Crystals that contain chlorine and their calculated band gap and effective electron mass

Calculations with PBEsol in VASP yielded the band gap and effective electron mass of 8 crystals that contain chlorine, which are listed below.

```
crystal              band gap (eV)  electron mass (mₑ)
Rb2CdI2Cl2 (I4/mmm)          2.332                0.42
Ba2Zr6BCl17 (I4/m)           1.062                1.78
Mg4AsBr4Cl (P-6)             1.847                0.25
CsAg2IBrCl (Pmmn)            2.120                0.33
Al2Cl3F3 (Fmmm)              2.194                0.37
K2AgBiCl6 (Fm-3m)            1.562                0.37
ZnCl2 (Pna2_1)               4.011                0.44
RbLaAsCl (R3m)               1.712                1.01
```

The effective electron mass and the band gap appear to be unrelated in this table.